Formation energy and minimum direct gap in a set of crystals that contain germanium

The table below gives the formation energy and minimum direct gap of 13 crystals that contain germanium. I calculated all values with PBEsol in GPAW 26.7.0.

```
crystal     structure  formation energy (eV/atom)  minimum direct gap (eV)
Y4HfGe3O14       R-3m                      −2.950                     3.65
Sr2TiGeO6       Fm-3m                      −2.812                     2.81
WGeO5            I4mm                      −1.751                     2.24
ZrGe3O8          C2/m                      −2.126                     1.91
SiGe2SnO8        Cmmm                      −1.950                     1.76
Ge3SnS4            Cm                      −0.335                     0.81
Y2MoGeS8        I-4m2                      −1.035                     0.76
VTlGeC            R3m                       0.939                     0.71
Sr3GeSe          P3m1                      −0.860                     0.54
Si2GeC          I-42d                       0.121                     0.40
SiGe3             R3m                       0.015                     0.34
Na2MgGeO4        Pmm2                      −1.868                     0.33
Si2Ge3Sn         C222                       0.058                     0.29
```

Of the crystals in the table, Y4HfGe3O14 has the largest minimum direct gap (3.65 eV) and Si2Ge3Sn the smallest (0.29 eV). Where one crystal has a larger minimum direct gap than another, its formation energy is in most cases lower. Ge3SnS4 does not fit this tendency: its minimum direct gap is larger than that of Na2MgGeO4 (0.81 eV against 0.33 eV), yet its formation energy is higher (−0.335 eV/atom against −1.868 eV/atom).